## Table of band gap, isotopically pure lattice thermal conductivity at 300 K and formation energy for crystals that contain sodium

This page collects 15 crystals that contain sodium together with their band gap, isotopically pure lattice thermal conductivity at 300 K and formation energy, which we calculated with r2SCAN using VASP.

```
crystal,structure,band gap (eV),"lattice thermal conductivity at 300 K, single isotopes (W/(m K))",formation energy (eV/atom)
NaCl,rock salt,6.0,6.7,-2.094
NaBr,rock salt,5.0,3.3,-1.907
Na2O,rutile,1.6,7.8,-1.337
Na6SeS2,I4/mmm,2.9,3.6,-1.279
NaLi2LaP2,P-3m1,1.0,3.1,-1.107
NaLi2LaSb2,P-3m1,0.6,3.8,-1.019
NaLi2LaBi2,P-3m1,0.5,3.4,-0.883
NaIrS2,P-3m1,1.4,16.7,-0.873
NaMgP,P4/nmm,2.3,2.7,-0.768
NaMgSb,P4/nmm,1.5,2.4,-0.655
NaBeP,P6_3/mmc,1.8,16.7,-0.593
NaBeAs,P6_3/mmc,1.7,12.6,-0.542
NaZnP,P4/nmm,1.2,3.0,-0.529
NaBeSb,P6_3/mmc,1.2,7.6,-0.296
NaBeBi,P6_3/mmc,1.1,5.5,-0.109
```

Knowing the band gap of a crystal here does not tell you much about its isotopically pure lattice thermal conductivity at 300 K, since the two are not related in any obvious way. If we separate out the 4 crystals that contain beryllium, their mean isotopically pure lattice thermal conductivity at 300 K is 10.6 W/(m K), against 5.1 W/(m K) for the remainder of the table.